This table covers 11 crystals that contain lutetium. The columns give band gap and formation energy, calculated with PBEsol using VASP 6.6.1.

| crystal | band gap (eV) | formation energy (eV/atom) |
|---|---|---|
| LiLu4AlTe8 (F-43m) | 0.00 | −1.092 |
| LuNi2B2C (I4/mmm) | 0.00 | −0.536 |
| LuSc3Os8 (P3m1) | 0.00 | −0.359 |
| Ba2LuRuO6 (Fm-3m) | 0.00 | −2.587 |
| LuPb2AsSe6 (P4/mmm) | 0.00 | −0.292 |
| LuIn3C3 (P6_3/mmc) | 0.29 | 0.494 |
| Lu2Sn2O7 (Fd-3m) | 2.71 | −2.718 |
| LuYO3 (P6_3/mmc) | 3.07 | −3.590 |
| Lu3GaO6 (R-3) | 3.70 | −3.211 |
| LuGaO3 (Pnma) | 3.85 | −2.798 |
| LuYScAlO6 (R3) | 4.37 | −3.426 |

The band gap and the formation energy tend to move in opposite directions. LuIn3C3 and LiLu4AlTe8 go against the tendency. The band gap is larger for LuIn3C3, at 0.29 eV against 0.00 eV. Its formation energy is still higher, at 0.494 eV/atom against −1.092 eV/atom.